We calculated the volume per atom, density and formation energy of 16 crystals of space group Pm that contain carbon with PBE in VASP, and the table collects the results. The mean atomic mass is not a result of the calculations. It follows from the formula. PBE usually gives volumes slightly larger than measured, and so densities slightly too low.

| crystal | mean atomic mass (u) | volume per atom (Å³) | density (g/cm³) | formation energy (eV/atom) |
|---|---|---|---|---|
| LiAgCO3 | 29 | 12.6 | 3.840 | -1.29 |
| Si3Ge4C | 48 | 19.2 | 4.192 | 0.30 |
| Si5Ge2SnC4 | 38 | 14.3 | 4.375 | 0.55 |
| Si5Sn3C4 | 45 | 16.4 | 4.595 | 0.56 |
| TaSi8SnC10 | 32 | 11.4 | 4.684 | -0.01 |
| Ti4B3C | 29 | 10.3 | 4.769 | -0.79 |
| Si4GeSn2C5 | 40 | 13.9 | 4.815 | 0.29 |
| NbSiC2 | 36 | 12.4 | 4.863 | 0.08 |
| Si6Ge4SnPbC4 | 52 | 17.3 | 5.011 | 0.41 |
| Sn2CN4 | 44 | 13.1 | 5.518 | 0.75 |
| Si4GeSnPbC5 | 48 | 14.3 | 5.541 | 0.39 |
| TaSiC2 | 58 | 12.4 | 7.798 | 0.06 |
| TiTa2NbV2C4 | 65 | 11.9 | 9.130 | -0.60 |
| TaNb2CN2 | 68 | 11.8 | 9.559 | -0.90 |
| Hf2Ta3V3C8 | 72 | 10.8 | 11.003 | -0.62 |
| Ta3VMo2C6 | 71 | 10.7 | 11.143 | -0.37 |

The formation energy and the volume per atom tend to rise together: a higher formation energy usually means a larger volume per atom. For TaSi8SnC10 and LiAgCO3, the formation energy is -0.01 eV/atom and -1.29 eV/atom, and the volume per atom is 11.4 Å³ and 12.6 Å³. Here the crystal with the higher formation energy has the smaller volume per atom, against the tendency.

Sn2CN4 and Si3Ge4C form a further exception: Sn2CN4 has the higher formation energy (0.75 eV/atom against 0.30 eV/atom), yet its volume per atom of 13.1 Å³ is smaller than the 19.2 Å³ of Si3Ge4C. The 5 crystals that contain germanium have a mean volume per atom of 15.8 Å³, the others one of 12.2 Å³.